## Crystals of space group Pm: effective electron mass and minimum direct gap

Using mBJ as implemented in VASP, the effective electron mass and minimum direct gap were computed for 13 crystals of space group Pm. The table summarizes these values. Before these calculations, the structures had been relaxed with r2SCAN. Unlike the other columns, the mean atomic mass is not calculated but is fixed by the chemical formula.

```
crystal     electron mass (mₑ)  minimum direct gap (eV)  mean atomic mass (u)
Si4GeSnN8                 0.50                     4.02                 29.70
ZrSnPb2O6                 0.46                     3.58                 72.03
Si2Ge3SnN8                0.37                     3.55                 36.06
SiGe4SnN8                 0.32                     3.23                 39.24
Hf3SiGe2N8                0.51                     3.21                 58.63
La2Lu2N3F3                1.44                     2.98                 72.68
Mg3Zn2CdO6                0.40                     2.87                 34.34
Sc4GaIn3N8                0.47                     2.26                 44.13
SiGe2Sn3N8                0.26                     2.15                 45.82
ScAl3In4N8                0.27                     1.97                 43.58
Ge3Sn3N8                  0.23                     1.86                 49.01
ScIn3N4                   0.24                     1.73                 55.68
In3BN4                    0.17                     1.08                 51.41
```

The effective electron mass and the minimum direct gap tend to rise together: most crystals with a larger effective electron mass also have a larger minimum direct gap. The comparison of La2Lu2N3F3 with ZrSnPb2O6 runs against this pattern. Although La2Lu2N3F3 has a larger effective electron mass (1.44 mₑ versus 0.46 mₑ), its minimum direct gap of 2.98 eV is smaller than that of ZrSnPb2O6 (3.58 eV).